## Crystals that contain rhodium compared by density and mean nearest-neighbour distance

The density and mean nearest-neighbour distance of 11 crystals that contain rhodium were calculated with MACE-MPA-0 in MACE and are gathered in the table that follows.

| crystal | density (g/cm³) | mean nearest-neighbour distance (Å) |
|---|---|---|
| Al4CoRh2Ru (P4mm) | 7.5 | 2.551 |
| PtRh2Mo (Pmm2) | 14.0 | 2.727 |
| RhSi (Pnma) | 7.8 | 2.432 |
| CuRhO2 (R-3m) | 6.7 | 1.898 |
| RhRu3 (R-3m) | 12.0 | 2.691 |
| RhRu7 (P-6m2) | 12.1 | 2.655 |
| AlCo2Rh (Pmmm) | 8.3 | 2.518 |
| Al2RhIr (Heusler) | 10.7 | 2.604 |
| CoRh7Ru6 (P3m1) | 11.9 | 2.646 |
| Fe2PtRhB4 (Pm) | 10.1 | 2.028 |
| Rh3Te4 (C2/m) | 8.5 | 2.679 |

Sorting the table by density shows the mean nearest-neighbour distance changing in the same direction in most cases, if not in all. Compare Fe2PtRhB4 with Al4CoRh2Ru. The former has the higher density, 10.1 g/cm³ against 7.5 g/cm³, but its mean nearest-neighbour distance is smaller, 2.028 Å against 2.551 Å. The largest mean nearest-neighbour distance in the set belongs to PtRh2Mo (2.727 Å), and the smallest belongs to CuRhO2 (1.898 Å).